### Table of surface energy and mean nearest-neighbour distance for films with (001) faces

The table below lists 10 films with (001) faces with their surface energy and mean nearest-neighbour distance, all calculated with EAM in LAMMPS 22 Jul 2025.

```
crystal       crystal structure    film  surface energy (J/m²)  mean nearest-neighbour distance (Å)
MgPb(001)                  C2/m  10.7 Å                  0.542                               3.1923
Ag(001)                     fcc   8.3 Å                  0.702                               2.8649
Co2Cu3(001)                Immm  12.6 Å                  2.321                               2.5004
Zr(001)                     fcc  11.3 Å                  1.372                               3.2116
AlAg8(001)               I4/mmm   6.1 Å                  0.982                               2.8355
Fe4Ni(001)               I4/mmm  21.3 Å                  1.729                               2.4500
Fe2CoPd(001)               Cmcm   6.1 Å                  1.647                               2.4719
Au4Pd(001)                 C2/m  18.0 Å                  1.141                               2.7878
Pt(001)                     fcc   6.0 Å                  2.152                               2.6997
Nb(001)                     bcc   8.2 Å                  2.371                               2.7775
```

The mean nearest-neighbour distance and the surface energy mostly move in opposite directions here. A crystal with a larger mean nearest-neighbour distance usually has a lower surface energy. The trend does not hold for Nb(001) and Fe4Ni(001). The mean nearest-neighbour distance is 2.7775 Å for Nb(001) and 2.4500 Å for Fe4Ni(001), while the surface energy is 2.371 J/m² for Nb(001), which is higher than the 1.729 J/m² of Fe4Ni(001). The same happens with Zr(001) and Ag(001). The mean nearest-neighbour distance of Zr(001), at 3.2116 Å, is larger than the 2.8649 Å of Ag(001), but the surface energy of Zr(001) is higher, at 1.372 J/m² against 0.702 J/m². The highest surface energy in the table belongs to Nb(001) (2.371 J/m²), and the lowest to MgPb(001) (0.542 J/m²).